Films that contain iodine: ionisation energy, mean nearest-neighbour distance, minimum direct gap and electron affinity

11 films that contain iodine. Columns: ionisation energy, mean nearest-neighbour distance, minimum direct gap and electron affinity. Values calculated with PBEsol, run in VASP.

\begin{tabular}{lrrrrrr}
\hline
crystal & crystal structure & film & ionisation energy (eV) & mean nearest-neighbour distance (Å) & minimum direct gap (eV) & electron affinity (eV) \\
\hline
Ca2IN(11-20) & R-3m & 7.5 Å & 3.5 & 2.51 & 1.42 & 2.10 \\
InI(010) & – & 12 Å, In at the surface & 4.6 & 3.19 & 1.45 & 3.26 \\
Rb2Tl3I5(110) & – & 15 Å, Rb at the surface & 4.7 & 3.58 & 2.19 & 2.96 \\
Li3Ag2I5(001) & – & 15 Å, Ag at the surface & 5.0 & 2.92 & 2.43 & 4.18 \\
CsRb2I3(110) & – & 10 Å, Rb at the surface & 5.1 & 3.78 & 3.05 & 2.06 \\
Cs2ZrI6(111) & Fm-3m & 13.3 Å & 5.6 & 3.10 & 1.84 & 3.79 \\
Na2Li3I5(001) & – & 15 Å, Na at the surface & 5.6 & 2.95 & 4.09 & 1.54 \\
LiI(110) & – & 10 Å, Li at the surface & 5.7 & 2.83 & 3.58 & 2.10 \\
Cd2PI(11-20) & P3m1 & 4.3 Å & 5.7 & 2.54 & 2.57 & 3.43 \\
NaI(110) & rock salt & 9.0 Å & 5.7 & 3.09 & 3.28 & 2.42 \\
KIO3(010) & P2\_1/m & 6.4 Å & 6.6 & 1.98 & 4.13 & 2.64 \\
\hline
\end{tabular}

In most rows a larger minimum direct gap goes with a higher ionisation energy. Na2Li3I5(001) vs Cd2PI(11-20): the minimum direct gap of Na2Li3I5(001) is larger (4.09 eV vs 2.57 eV), its ionisation energy lower (5.6 eV vs 5.7 eV). Contrary to the trend. Range of minimum direct gap: from 1.42 eV for Ca2IN(11-20) to 4.13 eV for KIO3(010). The 3 crystals that contain lithium average 3.37 eV in minimum direct gap. The others average 2.49 eV.